### Electron affinity, band gap and surface energy computed for films that contain gallium

For 7 films that contain gallium, the table gives the electron affinity, band gap and surface energy as calculated in VASP at the PBE level.

```
crystal,crystal structure,film,electron affinity (eV),band gap (eV),surface energy (J/m²)
Al2GaSb2As(11-20),P3m1,6.4 Å,4.76,0.192,0.5
GaAl3N4(11-20),R-3m,7.3 Å,4.35,0.203,2.7
Ga2InAs3(11-20),P3m1,6.3 Å,4.54,0.440,0.5
Al3Ga2SbAs4(11-20),R3m,8.2 Å,4.07,0.976,0.6
Ga4InP5(100),Imm2,7.9 Å,4.02,1.322,0.7
AlGaSe3(010),Cc,13.7 Å,4.54,1.441,0.3
Ga5As2P3(100),I-4m2,4.0 Å,3.55,1.729,0.5
```

Crystals with a larger electron affinity mostly have a smaller band gap. AlGaSe3(010) and Al3Ga2SbAs4(11-20) go against this tendency. AlGaSe3(010) has the larger electron affinity (4.54 eV against 4.07 eV), yet its band gap is larger: 1.441 eV against 0.976 eV. The 4 crystals that contain aluminium have a mean electron affinity of 4.43 eV, the others a mean of 4.04 eV.